# Results table: net spin moment per atom and work function of films with (100) faces

For 11 films with (100) faces, the net spin moment per atom and work function were calculated in Quantum ESPRESSO 7.5 at the PBEsol level and are listed below.

| crystal | crystal structure | film | net moment per atom (μB) | work function (eV) |
|---|---|---|---|---|
| CaMnSi(100) | P4/nmm | 9.7 Å | 0.7 | 3.4 |
| Ti2V2CN(100) | C2/m | 6.8 Å | 0.2 | 3.6 |
| LaCoCuGe2(100) | I-4m2 | 6.2 Å | 0.0 | 3.7 |
| Mn2NiSi(100) | I-4m2 | 3.6 Å | 2.0 | 4.0 |
| RbMnTe2(100) | I-4m2 | 8.6 Å | 1.0 | 4.0 |
| MnFeCo(100) | I4mm | 5.6 Å | 2.4 | 4.1 |
| Mn2As(100) | – | 7 Å, Mn at the surface | 1.7 | 4.1 |
| NbVO4(100) | Imm2 | 5.9 Å | 0.3 | 4.2 |
| VMnSi4(100) | C2/m | 3.8 Å | 0.3 | 4.5 |
| TlFeNiS2(100) | I-4m2 | 3.7 Å | 0.5 | 4.7 |
| CoCuAg2(100) | Ama2 | 8.6 Å | 0.4 | 4.7 |

No clear relation between work function and net spin moment per atom shows up in this table.